### Calculated volume per atom and density of crystals that contain oxygen

Using LAMMPS 22 Jul 2025, the volume per atom and density of 11 crystals that contain oxygen were calculated with rigid-ion Morse. The results are set out in the table below. The mean atomic mass is not a result of the calculations. It follows directly from the chemical formula.

| crystal | structure | mean atomic mass (u) | volume per atom (Å³) | density (g/cm³) |
|---|---|---|---|---|
| Zn2GeSnO6 | Ima2 | 41.8 | 15.3 | 4.54 |
| SnO2 | P4_2/nmc | 50.2 | 11.8 | 7.09 |
| MgCoO2 | Cm | 28.8 | 12.0 | 3.98 |
| SnSiO4 | F222 | 35.1 | 18.2 | 3.20 |
| Al2SiO5 | Pnma | 20.3 | 10.0 | 3.35 |
| BaSr3Sn4O12 | Pmm2 | 53.4 | 13.6 | 6.52 |
| Ba2ZrTiO6 | Pmm2 | 51.0 | 13.8 | 6.15 |
| ZrSnO4 | Pmn2_1 | 45.7 | 12.4 | 6.12 |
| Zr3TiO8 | I-42m | 37.5 | 11.2 | 5.55 |
| MnNiO2 | P4/mmm | 36.4 | 10.0 | 6.02 |
| ZrSnO4 | P-42_1m | 45.7 | 12.4 | 6.12 |

Looking down the column for density, we find the highest value for SnO2 (7.09 g/cm³) and the lowest for SnSiO4 (3.20 g/cm³). As a rule, though not always, the crystals whose mean atomic mass is higher are also those whose density is higher. An exception is Zn2GeSnO6: its mean atomic mass is higher than that of MnNiO2 (41.8 u against 36.4 u), yet its density is lower (4.54 g/cm³ against 6.02 g/cm³). The heavier atoms of Zn2GeSnO6 would by themselves make it denser than MnNiO2. They occupy more space, however, at 15.3 Å³ per atom against 10.0 Å³, and this is what makes Zn2GeSnO6 the less dense crystal, because density is the mean atomic mass divided by the volume per atom.